The table below lists the densities of states near the Fermi level of 12 crystals of space group Cm, as calculated with PBE in VASP 6.6.1. The geometries were not relaxed in the present calculations. They had been relaxed earlier with PBEsol. The mean atomic mass is given by the composition and is therefore independent of the calculations reported here.

```
crystal       DOS within 0.2 eV of the Fermi level (states/eV per atom)  mean atomic mass (u)
LaTi2SbO6                                                         0.128                  45.2
K2Cu2Br3Cl3                                                       0.583                  55.1
Rb2Cu2Br3Cl3                                                      0.673                  64.4
VW2CN2                                                            0.341                  76.4
NbWSi2Ge2                                                         0.272                  79.7
VW2Si3Ge3                                                         0.329                  80.1
NaLaZn2Ag2                                                        0.621                  84.7
Tl2Cu2Br3Cl3                                                      0.643                  88.2
VW2SiGe5                                                          0.353                  90.0
NbW2SiGe5                                                         0.313                  94.6
TaNbN                                                             0.363                  96.0
TaW2SiGe5                                                         0.314                 104.4
```

The values of density of states near the Fermi level are bounded by those of Rb2Cu2Br3Cl3 and LaTi2SbO6, at 0.673 states/eV per atom and 0.128 states/eV per atom respectively. Within this set of crystals, the mean atomic mass gives no reliable indication of the density of states near the Fermi level. Averaged over the 3 crystals that contain copper, the density of states near the Fermi level is 0.633 states/eV per atom. For the remaining crystals the mean is 0.337 states/eV per atom. For the series VW2SiGe5 0.353 states/eV per atom, NbW2SiGe5 0.313 states/eV per atom, TaW2SiGe5 0.314 states/eV per atom, which changes one element down a group, the density of states near the Fermi level shows no steady trend. The present calculations do not address whether all of these crystals can be made. Certain of them exist only on paper.